**The mean nearest-neighbour distance, formation energy and density of crystals of space group Imm2**

Calculations with PBEsol in VASP supplied the mean nearest-neighbour distance, formation energy and density for the 18 crystals of space group Imm2 listed here. The mean atomic mass is included for reference. It depends only on the formula and not on any calculation.

```
crystal     mean nearest-neighbour distance (Å)  formation energy (eV/atom)  density (g/cm³)  mean atomic mass (u)
GePb5C4                                    2.34                        1.29              9.3                 115.7
Si9Sn                                      2.37                        0.05              2.9                  37.1
MgSc3                                      3.15                        0.02              2.8                  39.8
GaIn4Sb4As                                 2.70                       -0.09              5.7                 109.1
Cd2PbTe3                                   2.86                       -0.26              5.9                 135.8
AlIn2As2P                                  2.48                       -0.28              4.8                  72.9
Ca2MgCuPd                                  2.79                       -0.36              4.1                  54.9
Ti3TaAl8                                   2.71                       -0.39              4.8                  45.0
Al5As2P3                                   2.39                       -0.51              2.9                  37.8
NbNiPt                                     2.67                       -0.52             13.5                 115.6
Pt7Si4                                     2.42                       -0.59             15.4                 134.4
TiRuMo2N2                                  2.06                       -0.60              8.8                  61.5
Y2Sc2In3N7                                 2.30                       -1.03              6.6                  50.7
TiNiS2                                     2.28                       -1.06              5.0                  42.7
CuRhF8                                     1.82                       -1.29              4.1                  31.8
Zn2CdO3                                    2.01                       -1.32              6.1                  48.5
Zn4CdO5                                    1.99                       -1.38              6.0                  45.4
LuYIn2O6                                   2.13                       -2.53              7.4                  59.0
```

The highest formation energy in the table belongs to GePb5C4 (1.29 eV/atom), the lowest to LuYIn2O6 (-2.53 eV/atom). Read row by row, the table suggests that the formation energy mostly follows the mean nearest-neighbour distance upward. The tendency does not hold everywhere. For Ti3TaAl8, the mean nearest-neighbour distance is 2.71 Å, above the 2.34 Å of GePb5C4, but the formation energy of Ti3TaAl8, -0.39 eV/atom, is lower than that of GePb5C4, 1.29 eV/atom. Averaged over the 3 crystals that contain oxygen, the formation energy is -1.74 eV/atom. For the remainder, the average is -0.37 eV/atom. Although their mean nearest-neighbour distances are almost equal (2.34 Å for GePb5C4, 2.30 Å for Y2Sc2In3N7), the two differ markedly in formation energy, at 1.29 eV/atom and -1.03 eV/atom.